Crystals of three elements: density, volume per atom and minimum optical phonon frequency

Here are 12 crystals of three elements with their density, volume per atom and minimum optical phonon frequency, all calculated with PBEsol in GPAW 26.7.0.

```
crystal   structure  density (g/cm³)  volume per atom (Å³)  min. optical phonon at Γ (cm⁻¹)
GaFe2Co3     P4/mmm             8.77                11.306                            145.6
TiTaGe2        Pmm2             9.66                16.078                             87.6
BaV2H2        P-3m1             5.05                15.873                           -226.7
Si2GeC        P-4m2             3.89                15.008                            133.3
CaIn2Si2       P4mm             4.00                27.057                             43.7
Ba3GeSe4     P4/mmm             5.11                32.539                           -140.9
CaAl2S4      spinel             2.54                20.754                            119.4
InAu2Sn       P-6m2            11.81                22.048                             58.4
HfV3N4       P4/mmm             8.50                 9.457                            -99.4
CaPbSe2        R-3m             6.21                27.091                             64.1
LaH2F        P6/mmm             3.87                17.160                             42.4
SrMg2As2      P-3m1             3.86                24.618                            106.5
```

Between the minimum optical phonon frequency and the volume per atom, this table shows no clear relation. The minimum optical phonon frequency ranges from -226.7 cm⁻¹ for BaV2H2 up to 145.6 cm⁻¹ for GaFe2Co3. I list imaginary phonon frequencies as negative numbers here. Any negative entry therefore means that the structure is not stable in this form.